**Tabulated Poisson's ratio and bulk modulus of crystals that contain copper**

The following table contains calculated values of the Poisson's ratio and bulk modulus for 12 crystals that contain copper. The calculations were performed in UPET with PET-OMAD-S.

```
crystal             Poisson's ratio  bulk modulus (GPa)
Al2Cu4Pt (R3m)                 0.31               138.7
Al2Cu (Cmcm)                   0.35                97.5
TaCu (R-3m)                    0.41               183.4
BaCuSF (P4/nmm)                0.29                64.0
Cu3AgRu4 (R-3m)                0.35               227.7
AlCuAg2 (P4/mmm)               0.36               119.3
Zn3Cu2Au7 (P-62m)              0.41               141.4
CuAgAu (I4mm)                  0.37               139.4
Ga2CuPSeS (C222_1)             0.30                76.6
Zr4CuAg (C2/m)                 0.35               106.0
ScCuS2 (P3m1)                  0.31                92.0
Al5Cu6 (C2/c)                  0.37               107.7
```

The bulk modulus ranges from 64.0 GPa for BaCuSF to 227.7 GPa for Cu3AgRu4. As a rule, though not without exceptions, the crystals with the higher Poisson's ratio are also those with the higher bulk modulus. This does not hold for Al5Cu6 and Cu3AgRu4. The Poisson's ratio is 0.37 for Al5Cu6 and 0.35 for Cu3AgRu4, whereas the bulk modulus is 107.7 GPa for Al5Cu6 and 227.7 GPa for Cu3AgRu4, so that the bulk modulus of Al5Cu6 is lower. Averaged over the 3 crystals that contain sulfur, the bulk modulus is 77.5 GPa. For the others, the average is 140.1 GPa.